For 6 films with (100) faces, the ionisation energy and minimum direct gap were calculated with BLYP using VASP. The values are given below. All structures were relaxed with PBEsol before these calculations were carried out.

```
crystal       crystal structure                   film  ionisation energy (eV)  minimum direct gap (eV)
HfO2(100)                     –  7 Å, O at the surface                    5.59                      3.7
BaIF(100)                P4/nmm                 11.5 Å                    4.89                      3.6
ZrTiO4(100)               I-4m2                  7.8 Å                    6.63                      3.3
K2PtH4(100)              I4/mmm                 14.2 Å                    4.74                      2.7
LiGaS2(100)              Pna2_1                 16.4 Å                    5.81                      2.4
LiGaSeS(100)             Pmn2_1                  9.7 Å                    5.55                      2.1
```

The values of minimum direct gap show no clear dependence on ionisation energy here.